Using VASP at the r2SCAN level, we obtain the volume per atom and band gap of 13 crystals that contain rubidium, listed in the table. The formula fixes the mean atomic mass, so this column is not a calculated result.

```
crystal                     mean atomic mass (u)  volume per atom (Å³)  band gap (eV)
RbKF2 (R-3m)                               40.64                  20.5            6.6
RbGeF3 (cubic perovskite)                  43.02                  17.3            2.1
RbMgSbO3 (Cm)                              46.59                  22.2            3.6
RbZnCl3 (cubic perovskite)                 51.44                  24.1            2.2
Rb2ClF (R-3m)                              56.35                  28.5            5.5
RbCl (CsCl type)                           60.46                  30.4            5.8
RbZnBr3 (cubic perovskite)                 78.11                  28.9            0.8
RbSrBr3 (cubic perovskite)                 82.56                  42.0            4.6
RbBr (NiAs type)                           82.69                  41.4            4.8
RbBr (P4/mmm)                              82.69                  35.5            4.8
RbBr (CsCl type)                           82.69                  35.2            4.8
RbAgBr2 (P4/mmm)                           88.29                  32.4            1.7
Rb3Ag (Cu3Au type)                         91.07                  55.6            0.0
```

Sorting by volume per atom, we find that the mean atomic mass mostly rises along with it. RbSrBr3 departs from this tendency. Its volume per atom is larger than that of RbAgBr2 (42.0 Å³ against 32.4 Å³), but its mean atomic mass is lower (82.56 u against 88.29 u).